**Distance to the site's neighbours, maximum atomic spin moment, gap between filled and empty levels and change in volume per atom for bromine-doped crystals, as calculated**

For 8 bromine-doped crystals, the table gives the distance to the site's neighbours, maximum atomic spin moment, gap between filled and empty levels and change in volume per atom. These are calculated values, obtained with r2SCAN in VASP.

| crystal | crystal structure | defect | mean distance to neighbours (Å) | max. spin moment of an atom (μB) | gap between filled and empty levels (eV) | change in volume (%) |
|---|---|---|---|---|---|---|
| CrIn2TeO8 | Cmmm | Br-doped, cell of 24 atoms | 2.3205 | 2.74 | 0.05 | 5.349 |
| NiO | rock salt | Br-doped, cell of 32 atoms | 2.3191 | 1.69 | 0.00 | 5.453 |
| CdS2 | Pa-3 | Br-doped, cell of 24 atoms | 2.7785 | 0.45 | 0.55 | 1.996 |
| MgSe2 | Pa-3 | Br-doped, cell of 24 atoms | 2.7721 | 0.45 | 1.00 | 0.972 |
| LiHS | Pmc2_1 | Br-doped, cell of 24 atoms | 2.5097 | 0.34 | 2.55 | 1.663 |
| Li3PO4 | Pmn2_1 | Br-doped, cell of 32 atoms | 2.2647 | 0.28 | 1.57 | 8.363 |
| HfSiO4 | I4_1/amd | Br-doped, cell of 36 atoms | 2.4385 | 0.24 | 1.79 | 4.076 |
| SiO2 | P6_322 | Br-doped, cell of 36 atoms | 2.4581 | 0.19 | 1.45 | 1.517 |

If we compare two crystals, the one with the larger maximum atomic spin moment will in most cases have the smaller gap between filled and empty levels. Br-doped LiHS and Br-doped SiO2 go against the tendency. Although the maximum atomic spin moment of Br-doped LiHS is larger (0.34 μB versus 0.19 μB), its gap between filled and empty levels is larger than that of Br-doped SiO2 (2.55 eV versus 1.45 eV). The gap between filled and empty levels ranges from 0.00 eV for Br-doped NiO up to 2.55 eV for Br-doped LiHS.